# Calculated surface energy, mean nearest-neighbour distance, density of states near the Fermi level and net spin moment per atom of films with (110) faces that contain ruthenium

In this section I turn to 14 films with (110) faces that contain ruthenium. Their surface energy, mean nearest-neighbour distance, density of states near the Fermi level and net spin moment per atom, as listed below, come from calculations with PBEsol that I carried out in VASP.

```
crystal          crystal structure   film  surface energy (J/m²)  mean nearest-neighbour distance (Å)  DOS within 0.2 eV of the Fermi level (states/eV per atom)  net moment per atom (μB)
TiTaCoRu(110)                 P4mm  6.4 Å                    2.4                                2.551                                                       0.77                      0.07
ScTaFeRu(110)                 P4mm  8.7 Å                    2.5                                2.548                                                       0.86                      0.11
Al4CoPtRu2(110)             P4/mmm  4.2 Å                    2.3                                2.484                                                       1.06                      0.16
NiCu3Ru(110)                  I4mm  7.1 Å                    2.3                                2.442                                                       1.09                      0.22
V2FeRu(110)                 P4/mmm  6.2 Å                    2.7                                2.435                                                       1.09                      0.00
Fe2Ni3Ru(110)               P4/mmm  5.3 Å                    2.7                                2.444                                                       1.10                      1.23
Fe2RuPb(110)               Heusler  8.7 Å                    0.9                                2.504                                                       1.19                      1.49
AlCoNiRu(110)                F-43m  4.1 Å                    2.3                                2.430                                                       1.34                      0.64
CoNiRu2(110)                  Pmmm  8.4 Å                    2.5                                2.481                                                       1.38                      0.33
Co3IrRu(110)                  I4mm  7.4 Å                    3.0                                2.391                                                       1.42                      0.89
FeRu2Sn(110)               Heusler  4.3 Å                    1.9                                2.508                                                       1.43                      0.68
Fe2PdRu(110)                P4/mmm  8.4 Å                    2.2                                2.519                                                       1.46                      1.77
Co3Ni2Ru(110)                 Pmmm  4.1 Å                    2.4                                2.389                                                       1.53                      1.01
Fe2NiRu(110)                P4/mmm  6.3 Å                    2.5                                2.428                                                       1.55                      1.37
```

- The largest net spin moment per atom in the table belongs to Fe2PdRu(110) and the smallest to V2FeRu(110).
- Looking down the table, I see that the crystals with a higher density of states near the Fermi level mostly show a larger net spin moment per atom too.
- I note an exception in FeRu2Sn(110) and Fe2RuPb(110). Although FeRu2Sn(110) has a higher density of states near the Fermi level (1.43 states/eV per atom) than Fe2RuPb(110) (1.19 states/eV per atom), its net spin moment per atom of 0.68 μB is smaller than the 1.49 μB found for Fe2RuPb(110).
- The density of states near the Fermi level hardly distinguishes V2FeRu(110) from Fe2Ni3Ru(110), being 1.09 states/eV per atom and 1.10 states/eV per atom respectively. Their net spin moment per atom does: 0.00 μB for V2FeRu(110), 1.23 μB for Fe2Ni3Ru(110).